# Volumes per atom across crystals of the CsCl type

The table lists the volumes per atom of 11 crystals of the CsCl type, calculated with PBE in VASP 6.6.1. Mean atomic mass comes from the formula, not from the calculations.

```json
[
  {"crystal": "TbMo", "volume per atom (Å³)": 21.5, "mean atomic mass (u)": 127.44},
  {"crystal": "BaBi", "volume per atom (Å³)": 40.9, "mean atomic mass (u)": 173.16},
  {"crystal": "BBi", "volume per atom (Å³)": 19.2, "mean atomic mass (u)": 109.89},
  {"crystal": "ZnSn", "volume per atom (Å³)": 22.2, "mean atomic mass (u)": 92.04},
  {"crystal": "DyAl", "volume per atom (Å³)": 23.7, "mean atomic mass (u)": 94.74},
  {"crystal": "MgBe", "volume per atom (Å³)": 14.7, "mean atomic mass (u)": 16.66},
  {"crystal": "NaFe", "volume per atom (Å³)": 19.9, "mean atomic mass (u)": 39.42},
  {"crystal": "TiNi", "volume per atom (Å³)": 13.6, "mean atomic mass (u)": 53.28},
  {"crystal": "TiBr", "volume per atom (Å³)": 17.6, "mean atomic mass (u)": 63.89},
  {"crystal": "ZrC", "volume per atom (Å³)": 12.5, "mean atomic mass (u)": 51.62},
  {"crystal": "GaH", "volume per atom (Å³)": 12.6, "mean atomic mass (u)": 35.37}
]
```

Volume per atom and mean atomic mass mostly rise together here. Compare MgBe and ZrC: the volume per atom is 14.7 Å³ against 12.5 Å³, the mean atomic mass 16.66 u against 51.62 u, so MgBe combines a larger volume per atom with a mean atomic mass that is lower.

Likewise, ZnSn has a larger volume per atom than BBi (22.2 Å³ against 19.2 Å³), while its mean atomic mass is lower: 92.04 u against 109.89 u. BaBi has the largest volume per atom in the table (40.9 Å³), and ZrC has the smallest (12.5 Å³).

With PBE, volumes usually come out slightly too large and densities slightly too small.